The table holds calculated volume per atom and maximum atomic spin moment. It covers 17 crystals that contain cobalt. The calculations used PBEsol in VASP 6.6.1. The mass column needs no calculation. The formula fixes it.

```
crystal    structure  volume per atom (Å³)  mean atomic mass (u)  max. spin moment of an atom (μB)
FeCoSb2PS         Pm                  16.2                  70.2                              0.79
CoAgAu2         C2/m                  15.5                 140.2                              1.75
ZrCo       CsCl type                  15.5                  75.1                              0.48
MgCd2CoO4         Cm                  13.8                  46.5                              2.40
Mn3Co3Sn2       P4mm                  13.1                  72.4                              2.63
CoPd            P3m1                  12.7                  82.7                              1.95
Fe2CoAu         Pmmm                  12.6                  91.9                              2.61
ErCoAgB2       I-4m2                  12.1                  71.1                              2.60
Co2RhRu         Cmmm                  11.8                  80.5                              0.86
MnCoGe      P6_3/mmc                  11.7                  62.2                              2.49
Co4Si3Ge          Pm                  11.6                  49.1                              0.21
V3Fe3Co2       P-4m2                  11.3                  54.8                              2.27
Mn2CoIr         C2/m                  11.3                  90.3                              0.45
AlCo2Ni       I4/mmm                  10.9                  50.9                              1.17
Co9Cu5          P3m1                  10.7                  60.6                              1.59
FeCoNi6         R-3m                  10.6                  58.4                              2.79
Fe2CoNiB4     Pmc2_1                   7.7                  34.1                              0.74
```

The maximum atomic spin moment does not predict the mean atomic mass here. No clear tendency is visible. Of all entries, FeCoNi6 has the largest maximum atomic spin moment: 2.79 μB. At the other end is Co4Si3Ge, with 0.21 μB.